## Table of Fermi velocity and density of states near the Fermi level for crystals of three elements

This table gives Fermi velocity and density of states near the Fermi level for 17 crystals of three elements. The values are not measured. They were calculated with MS2, using VASP. All structures had first been relaxed with PBEsol. The properties were then calculated with another method. The mean atomic mass in the table is not a result of the calculations. It follows directly from the chemical formula.

| crystal | structure | mean Fermi velocity (×10⁵ m/s) | DOS within 0.2 eV of the Fermi level (states/eV per atom) | mean atomic mass (u) |
|---|---|---|---|---|
| ZnSnBi2 | R3m | 6.201 | 0.15 | 151 |
| Ni2CuW | Heusler | 2.808 | 0.76 | 91 |
| MnPd2As | Heusler | 5.901 | 0.38 | 86 |
| ZrCrN2 | P-3m1 | 5.343 | 0.23 | 43 |
| TiInAg2 | Heusler | 4.033 | 0.54 | 95 |
| TaNbC | R3m | 3.754 | 0.64 | 95 |
| MnGa2Cu | P4/mmm | 5.800 | 0.34 | 64 |
| Ti2SiGe | Pmmm | 4.049 | 0.52 | 49 |
| Al2PtRh | P4/mmm | 6.021 | 0.40 | 88 |
| ZnNiSn2 | P-3m1 | 9.144 | 0.37 | 90 |
| MnCoPb | half-Heusler | 2.881 | 1.14 | 107 |
| ZrTaC | R3m | 4.157 | 0.61 | 95 |
| TiTaC | R3m | 3.714 | 0.65 | 80 |
| FeCoNi2 | I-4m2 | 3.354 | 0.71 | 58 |
| ZrInNi2 | Heusler | 3.467 | 0.78 | 81 |
| ZrTiN2 | P-3m1 | 3.881 | 0.38 | 42 |
| LiMnPd2 | Heusler | 7.976 | 0.25 | 69 |

The density of states near the Fermi level and the Fermi velocity tend to move in opposite directions: a higher density of states near the Fermi level usually goes with a lower Fermi velocity. Al2PtRh and ZrCrN2 do not follow this tendency. Al2PtRh has the higher density of states near the Fermi level (0.40 states/eV per atom against 0.23 states/eV per atom), but its Fermi velocity is higher (6.021 ×10⁵ m/s against 5.343 ×10⁵ m/s). Among these crystals, the density of states near the Fermi level ranges from 0.15 states/eV per atom for ZnSnBi2 to 1.14 states/eV per atom for MnCoPb.